This entry covers 7 crystals with the cubic perovskite structure. Their volume per atom, density and band gap were calculated with PBE+D3(BJ), using the unnamed plane-wave code. The mean atomic mass is given for reference. It follows from the formula alone.

| crystal | volume per atom (Å³) | mean atomic mass (u) | density (g/cm³) | band gap (eV) |
|---|---|---|---|---|
| KMgF3 | 13.0 | 24.1 | 3.1 | 7.16 |
| SrTiO3 | 11.9 | 36.7 | 5.1 | 1.88 |
| KTaO3 | 12.8 | 53.6 | 6.9 | 2.20 |
| BaZrO3 | 14.8 | 55.3 | 6.2 | 3.22 |
| TaCuF3 | 14.6 | 60.3 | 6.9 | 0.00 |
| CsSnBr3 | 39.3 | 98.3 | 4.2 | 0.43 |
| CsSnI3 | 47.1 | 126.5 | 4.5 | 0.26 |

The band gap ranges from 0.00 eV for TaCuF3 to 7.16 eV for KMgF3. Sorting by band gap roughly sorts by mean atomic mass in the opposite direction. The match is not exact. BaZrO3 has a larger band gap than SrTiO3, at 3.22 eV against 1.88 eV. Yet its mean atomic mass is higher, at 55.3 u against 36.7 u.